20 crystals that contain phosphorus are listed below with their maximum zone-centre phonon frequency without LO shift, Poisson's ratio and estimated Vickers hardness. All values were calculated with PET-OMat-S+D3(BJ) in UPET.

```
crystal,structure,"max. phonon at Γ, no LO shift (cm⁻¹)",Poisson's ratio,estimated Vickers hardness (GPa)
AlGa5As2P4,Cm,425.1,0.2505,6.97
AlGaIn2P4,P-4m2,428.3,0.2876,5.55
Al2AsP,Pmn2_1,435.3,0.2762,6.42
Ga2B2Sb2AsP,Pm,585.5,0.2757,6.37
AlIn3Sb3P,R3m,362.5,0.2965,3.51
AlGaSbP,Pmm2,404.3,0.2640,5.47
Ga2AsP,P-4m2,346.5,0.2542,6.66
GaIn4AsP4,Cm,349.1,0.2853,4.88
Ga3SbAsP,Imm2,329.2,0.2608,5.44
Al4GaAs4P,R3m,441.4,0.2660,6.22
Al2GaP2N,I-4m2,513.0,0.2578,9.25
Al3As2P,P3m1,435.4,0.2744,6.23
Al2GaSbP2,P3m1,432.0,0.2940,4.91
InBSbP,P3m1,655.1,0.2571,6.25
Al2InAs2P,I-4m2,404.4,0.2898,5.22
In7Sb3As3P,P1,297.9,0.2977,3.45
Al2Ga5InP8,Cm,458.2,0.2646,6.78
Al2AsP,Pm,437.2,0.2754,6.44
Al4B3P7,Cm,717.0,0.2417,10.46
Al2InAsP2,I-4m2,424.8,0.2874,5.65
```

Where the estimated Vickers hardness is higher, the Poisson's ratio is usually lower. One case against the trend: for Al2AsP (Pmn2_1) the estimated Vickers hardness is 6.42 GPa and the Poisson's ratio is 0.2762, for Ga3SbAsP the estimated Vickers hardness is 5.44 GPa and the Poisson's ratio is 0.2608. The higher estimated Vickers hardness here comes with the higher Poisson's ratio. Al4B3P7 sits at the bottom in Poisson's ratio with 0.2417. In7Sb3As3P sits at the top with 0.2977.